We calculated band gaps for 15 crystals that contain sulfur with optB88-vdW, using VASP 6.6.1, and put the results in the table below. For the structures, we started from ones relaxed with PBE+D3(BJ). The mean atomic mass is fixed by the formula alone and isn't an output of the calculations.

| crystal | structure | band gap (eV) | mean atomic mass (u) |
|---|---|---|---|
| VMoS4 | Pmma | 0.00 | 45.9 |
| SnS2 | I-42d | 1.52 | 60.9 |
| GaInS2 | R3m | 0.86 | 62.2 |
| NbWSn2S8 | Cm | 0.00 | 64.2 |
| NbWS4 | Pm | 0.00 | 67.5 |
| MoSeS | P-3m1 | 0.57 | 69.0 |
| GaInSeS | P3m1 | 0.67 | 73.9 |
| SnSeS | Pmn2_1 | 0.49 | 76.6 |
| ReMoSe2S2 | P-6m2 | 0.00 | 84.0 |
| NbTeS | R3m | 0.00 | 84.2 |
| W2Mo2Se5S3 | Pm | 0.73 | 87.6 |
| WSeS | R3m | 0.83 | 98.3 |
| NbW3Se6S2 | P3m1 | 0.00 | 98.5 |
| W2TeS3 | Pmn2_1 | 0.70 | 98.6 |
| Pt2Se3S | Cm | 0.00 | 109.9 |

If you try to line up band gap against mean atomic mass here, no pattern really shows up. If you split off the 4 crystals that contain niobium, their average band gap is 0.00 eV, compared with 0.58 eV for the others. Calculations like these don't tell us whether all of these crystals can actually be made. Some of them exist only on paper.